**Films with (11-20) faces, electron affinity, ionisation energy and minimum direct gap from calculation**

For 8 films with (11-20) faces, electron affinity, ionisation energy and minimum direct gap were computed at the PBE level using GPAW 26.7.0 and are summarized in the table. Geometries were taken from a preceding LDA relaxation.

| crystal | crystal structure | film | electron affinity (eV) | ionisation energy (eV) | minimum direct gap (eV) |
|---|---|---|---|---|---|
| LiZnSb(11-20) | P6_3mc | 8.7 Å | 3.3 | 3.94 | 0.93 |
| AlInAsP(11-20) | R3m | 4.0 Å | 3.5 | 5.42 | 2.07 |
| Mg2ZnCdO4(11-20) | P3m1 | 4.9 Å | 3.7 | 5.58 | 1.87 |
| HgZnTe2(11-20) | R3m | 8.8 Å | 3.7 | 4.96 | 1.24 |
| GaSb(11-20) | wurtzite | 12.8 Å | 3.9 | 4.60 | 1.07 |
| InCuPI(11-20) | R3m | 6.2 Å | 4.2 | 4.96 | 0.79 |
| In3AsP2(11-20) | P3m1 | 6.3 Å | 4.5 | 5.01 | 0.80 |
| AlGaO3(11-20) | R3c | 4.9 Å | 4.7 | 6.79 | 2.13 |

Crystals with a higher ionisation energy tend to have a larger minimum direct gap. For InCuPI(11-20) and LiZnSb(11-20) the trend does not hold: InCuPI(11-20) has the higher ionisation energy (4.96 eV, 3.94 eV for LiZnSb(11-20)), and its minimum direct gap of 0.79 eV is smaller than the 0.93 eV of LiZnSb(11-20). A further deviation occurs for In3AsP2(11-20) and GaSb(11-20). With ionisation energy values of 5.01 eV and 4.60 eV, In3AsP2(11-20) has the higher ionisation energy, yet its minimum direct gap (0.80 eV) is smaller than that of GaSb(11-20) (1.07 eV). Among the listed crystals, minimum direct gap is largest for AlGaO3(11-20) (2.13 eV) and smallest for InCuPI(11-20) (0.79 eV).